This entry gives lattice parameter b, formation energy and lattice parameter a for 13 crystals of space group P2/m that contain carbon. The values come from MACE-MPA-0 calculations in MACE.

| crystal | b (Å) | formation energy (eV/atom) | a (Å) |
|---|---|---|---|
| Zr4Hf4SiCN6 | 3.2872 | -1.417 | 5.753 |
| ZrHf2C3 | 3.3070 | -0.974 | 5.729 |
| ZrTaC2 | 3.2342 | -0.812 | 5.635 |
| TaNb7C8 | 3.1818 | -0.562 | 5.511 |
| HfTiTa4Nb4C10 | 3.1714 | -0.680 | 5.492 |
| ZrNb2Mo3C6 | 3.1506 | -0.255 | 5.482 |
| ZrTa2Mo3C6 | 3.1457 | -0.295 | 5.472 |
| Ta3NbC2 | 3.1313 | -0.611 | 5.435 |
| TiTa2VC4 | 3.0848 | -0.692 | 5.359 |
| Ta2W2CN | 3.0655 | -0.450 | 4.851 |
| Li3AuB4C4 | 2.7636 | -0.247 | 4.761 |
| CaAl2C2 | 3.2600 | 0.147 | 4.104 |
| CaGa2C2 | 3.3480 | 0.452 | 4.092 |

CaGa2C2 has the highest formation energy in the table, 0.452 eV/atom. Zr4Hf4SiCN6 has the lowest formation energy, -1.417 eV/atom. There is a tendency here. Crystals with a larger lattice parameter a usually have a lower formation energy. An example that breaks the trend is TaNb7C8, whose lattice parameter a of 5.511 Å is larger than the 5.359 Å of TiTa2VC4, but whose formation energy of -0.562 eV/atom is higher than the -0.692 eV/atom of TiTa2VC4.